This report covers 18 crystals that contain oxygen. Their minimum direct gap, volume per atom and density were obtained from vdW-DF-C09 calculations carried out with SIESTA. The mean atomic mass is included for reference and is simply worked out from the formula of each crystal.

\begin{tabular}{lrrrrr}
\hline
crystal & structure & minimum direct gap (eV) & volume per atom (Å³) & density (g/cm³) & mean atomic mass (u) \\
\hline
CdSn5O6 & P4mm & 0.899 & 17.3 & 6.405 & 66.83 \\
ZnSn5O6 & P4mm & 1.134 & 17.0 & 6.153 & 62.91 \\
MgSn7O8 & R3m & 1.102 & 18.1 & 5.629 & 61.45 \\
ScBiO3 & R3c & 2.922 & 13.5 & 7.423 & 60.39 \\
Ba2CaWO6 & I4/m & 2.823 & 14.7 & 6.718 & 59.46 \\
ZrHfSO3 & Pmm2 & 1.385 & 14.6 & 6.627 & 58.30 \\
WO3 & P6/mmm & 1.260 & 15.1 & 6.365 & 57.96 \\
ZrHfO4 & P-4m2 & 4.236 & 11.1 & 8.332 & 55.62 \\
ScTaO4 & Pc & 3.159 & 10.7 & 7.511 & 48.32 \\
ZrO2 & fluorite & 3.721 & 10.9 & 6.253 & 41.07 \\
ZnGe2SnO7 & C2 & 1.857 & 12.5 & 5.345 & 40.12 \\
Mg2Zn2CdO5 & Imm2 & 0.980 & 12.8 & 4.824 & 37.18 \\
RuO4 & C2/c & 2.182 & 14.0 & 3.913 & 33.01 \\
LiNbO3 & cubic perovskite & 2.378 & 12.2 & 4.013 & 29.57 \\
KScO2 & R-3m & 4.108 & 13.4 & 3.582 & 29.01 \\
SiGeO4 & Cmmm & 2.481 & 8.8 & 5.176 & 27.45 \\
CaTiO3 & I4/mcm & 2.374 & 11.1 & 4.071 & 27.19 \\
Al2O3 & P3\_121 & 3.309 & 11.9 & 2.856 & 20.39 \\
\hline
\end{tabular}

A higher mean atomic mass is usually found in the crystals with a larger volume per atom, although not in every case. Compare KScO2 with ScTaO4. Although KScO2 has a larger volume per atom (13.4 Å³ versus 10.7 Å³), its mean atomic mass is lower (29.01 u versus 48.32 u). Likewise, RuO4 has a larger volume per atom than ZrHfO4 (14.0 Å³ and 11.1 Å³), whereas its mean atomic mass, 33.01 u, is lower than the 55.62 u of ZrHfO4. In the volume per atom column the two ends are MgSn7O8 and SiGeO4: MgSn7O8 has the largest volume per atom with 18.1 Å³, and SiGeO4 the smallest volume per atom with 8.8 Å³.